# Crystals of space group Cm: formation energy and volume per atom

We consider here 7 crystals of space group Cm, whose formation energy and volume per atom were computed with PET-OMat-S in UPET 0.3.1 and are listed in the table that follows.

```
crystal      formation energy (eV/atom)  volume per atom (Å³)
Ga2In2As3P                        -0.25                 25.97
Ge7Te3Se3S                        -0.15                 25.48
Al3GaInBP6                        -0.36                 19.98
W4MoSi7Ge3                        -0.22                 14.16
Al3Ga2In3N8                       -0.58                 12.82
Hf2Si3GeN8                        -0.83                 10.77
Al2GaB3N6                         -0.82                  8.48
```

Of the crystals in the table, Ga2In2As3P has the largest volume per atom, at 25.97 Å³, and Al2GaB3N6 the smallest, at 8.48 Å³. There is a general tendency for the volume per atom to be larger in those crystals whose formation energy is higher.

The tendency does not hold for Ge7Te3Se3S and Ga2In2As3P. Although the formation energy of Ge7Te3Se3S is higher (-0.15 eV/atom as against -0.25 eV/atom), its volume per atom of 25.48 Å³ is smaller than the 25.97 Å³ of Ga2In2As3P. A mean volume per atom of 10.69 Å³ is found for the 3 crystals that contain nitrogen, and one of 21.40 Å³ for the remaining crystals.